**Maximum gap near the Fermi level and distance to the site's neighbours of point defects in crystals that contain sulfur**

To get a feel for how such data can be read, we start from a table of 9 point defects in crystals that contain sulfur. Their maximum gap near the Fermi level and distance to the site's neighbours were calculated with r2SCAN in VASP 6.6.1.

| crystal | crystal structure | defect | max. gap near the Fermi level (eV) | mean distance to neighbours (Å) |
|---|---|---|---|---|
| MgCdS2 | R-3m | Al-doped, cell of 28 atoms | 1.9 | 2.518 |
| ZnCdSeS | Pmm2 | Cl-doped, cell of 32 atoms | 1.4 | 2.723 |
| TiSnS4 | I-4 | Al-doped, cell of 30 atoms | 1.3 | 2.252 |
| Ga2GeS | I-42d | Si-doped, cell of 32 atoms | 1.2 | 2.380 |
| GaTlSeS | – | 25% As, sheet | 1.2 | 2.425 |
| W2Mo2Se3S5 | – | 16.7% I, sheet | 0.9 | 2.901 |
| Cd2HgS3 | I-4m2 | Cl-doped, cell of 30 atoms | 0.8 | 2.792 |
| CdHgS2 | R3m | I-doped, cell of 28 atoms | 0.6 | 3.055 |
| CdHgTeS | Pmm2 | Sb-doped, cell of 32 atoms | 0.6 | 2.823 |

Averaged over the 3 crystals that contain mercury, the maximum gap near the Fermi level is 0.7 eV. For all the other crystals, the average is 1.3 eV. As a rule of thumb for this table, a larger distance to the site's neighbours mostly comes with a smaller maximum gap near the Fermi level, even if not every pair of crystals follows it. The comparison of Cl-doped ZnCdSeS with Si-doped Ga2GeS goes against the trend. Although Cl-doped ZnCdSeS has the larger distance to the site's neighbours of the two, 2.723 Å rather than 2.380 Å, its maximum gap near the Fermi level is larger: 1.4 eV against 1.2 eV.